For 10 films that contain magnesium, the table gives the minimum direct gap and ionisation energy calculated with PBEsol in the unnamed code.

| crystal | crystal structure | film | minimum direct gap (eV) | ionisation energy (eV) |
|---|---|---|---|---|
| La2MgHfO6(11-20) | R-3 | 11.4 Å | 3.9 | 5.87 |
| Mg2Zn2CdS5(11-20) | R3m | 5.9 Å | 2.6 | 6.05 |
| MgZnSe2(11-20) | R3m | 6.1 Å | 2.3 | 5.82 |
| MgHfIn2O6(11-20) | P-3m1 | 5.2 Å | 1.8 | 5.56 |
| MgHgTe2(110) | I-42d | 9.1 Å | 1.5 | 5.40 |
| Mg2SbN3(110) | Cmc2_1 | 10.2 Å | 1.2 | 5.50 |
| Mg2SnS3(10-10) | P-3m1 | 13.1 Å | 0.9 | 4.13 |
| MgAg2GeTe4(100) | I-42m | 12.7 Å | 0.4 | 5.46 |
| MgCdO2(10-10) | R-3m | 5.4 Å | 0.3 | 4.13 |
| Mg6Se5S(010) | C2/m | 5.7 Å | 0.2 | 4.59 |

With almost equal ionisation energy (5.87 eV for La2MgHfO6(11-20), 5.82 eV for MgZnSe2(11-20)), the two still differ clearly in minimum direct gap: 3.9 eV and 2.3 eV. Minimum direct gap and ionisation energy tend to rise together here: a higher ionisation energy mostly comes with a larger minimum direct gap. Not every pair follows this. For Mg6Se5S(010), the ionisation energy is higher than for Mg2SnS3(10-10) (4.59 eV against 4.13 eV), but the minimum direct gap is smaller (0.2 eV against 0.9 eV).